Using rVV10 in the unnamed code, volume per atom, bulk modulus and Young's modulus were calculated for 10 crystals that contain gallium, and the table gives the results.

| crystal | volume per atom (Å³) | bulk modulus (GPa) | Young's modulus (GPa) |
|---|---|---|---|
| Ga2SeS4 (C2/m) | 22.828 | 23.72 | 35.94 |
| GaGeTe3 (P-31m) | 31.024 | 26.80 | 31.47 |
| Ga4TeSe3 (P3m1) | 27.233 | 29.46 | 40.49 |
| GaSe (R3m) | 25.628 | 31.38 | 44.99 |
| GaS (R3m) | 22.343 | 35.54 | 52.48 |
| Ga2TeSe2 (R-3m) | 24.820 | 38.46 | 26.73 |
| AlGa2InO6 (Cm) | 11.511 | 80.07 | 117.60 |
| Ga2Fe2O5 (P-3m1) | 11.416 | 104.12 | 116.38 |
| GaN (zinc blende) | 11.941 | 166.97 | 253.50 |
| AlGa2B2N5 (Imm2) | 9.110 | 223.54 | 352.72 |

In most cases, the volume per atom is smaller where the Young's modulus is higher. Ga4TeSe3 runs against this: its Young's modulus is higher than that of Ga2TeSe2 (40.49 GPa against 26.73 GPa), yet its volume per atom, 27.233 Å³, is larger than the 24.820 Å³ of Ga2TeSe2. Taking the 3 crystals that contain tellurium as one group, their mean volume per atom is 27.692 Å³, against 16.397 Å³ for the rest.